For 11 crystals that contain niobium, the table gives the effective hole mass and band gap as we calculate them with LAK, using VASP. Before these calculations, r2SCAN relaxes all crystal structures. We add the mean atomic mass from the formula. It is not a result of the calculations.

```
crystal    structure  mean atomic mass (u)  hole mass (mₑ)  band gap (eV)
YNbNi2Sn2        R3m                  89.4            0.79            0.5
NbTlS3          Pnma                  78.7            1.22            0.8
Nb2VSbO10         Pm                  37.0            2.18            0.9
AgNbO3          R-3c                  49.8            1.75            1.7
TaNbAg2O6        R-3                  58.6            1.80            2.0
Nb8Ag2O21       C2/m                  41.8            2.65            2.1
TaNbO5          P2/m                  50.6            1.74            2.4
NbVO5             Cc                  32.0            2.64            2.5
LaNbSn2O6        R-3                  56.5            0.70            2.5
MgTaNbO6     P-42_1m                  43.8            2.01            3.0
Y2TaNbO8          P2                  48.3            1.85            4.1
```

- The effective hole mass ranges from 0.70 mₑ for LaNbSn2O6 to 2.65 mₑ for Nb8Ag2O21.
- In most cases, a larger effective hole mass goes with a lower mean atomic mass.
- The tendency does not hold for NbTlS3 and LaNbSn2O6. Although NbTlS3 has the larger effective hole mass of the two, 1.22 mₑ against 0.70 mₑ, its mean atomic mass of 78.7 u is higher than the 56.5 u of LaNbSn2O6.

Calculations of this kind do not show whether all of these crystals can be made, and some exist only on paper.